Density and maximum atomic spin moment of crystals of space group C2/m

Using VASP with PBE, we calculated the density and maximum atomic spin moment for 9 crystals of space group C2/m. The table shows what came out. The mean atomic mass in the table is not a result of the calculations. It follows directly from the formula.

| crystal | density (g/cm³) | mean atomic mass (u) | max. spin moment of an atom (μB) |
|---|---|---|---|
| FeNi4 | 8.74 | 58.12 | 2.7 |
| Ti4CrWN6 | 7.39 | 42.61 | 2.1 |
| TaMnSi4 | 7.26 | 58.04 | 0.8 |
| HfNbRu2O8 | 7.17 | 50.13 | 0.7 |
| GdInO3 | 7.11 | 64.01 | 6.8 |
| TaFeO4 | 6.31 | 50.13 | 4.0 |
| MnPbS2 | 6.24 | 81.56 | 4.3 |
| Mn2TeS | 5.56 | 67.38 | 4.1 |
| Li2VCrO4 | 4.24 | 22.60 | 2.6 |

The maximum atomic spin moment and the mean atomic mass mostly rise together here. Li2VCrO4 and HfNbRu2O8 go against this. Although Li2VCrO4 has the larger maximum atomic spin moment of the two, 2.6 μB against 0.7 μB, its mean atomic mass is lower, 22.60 u against 50.13 u.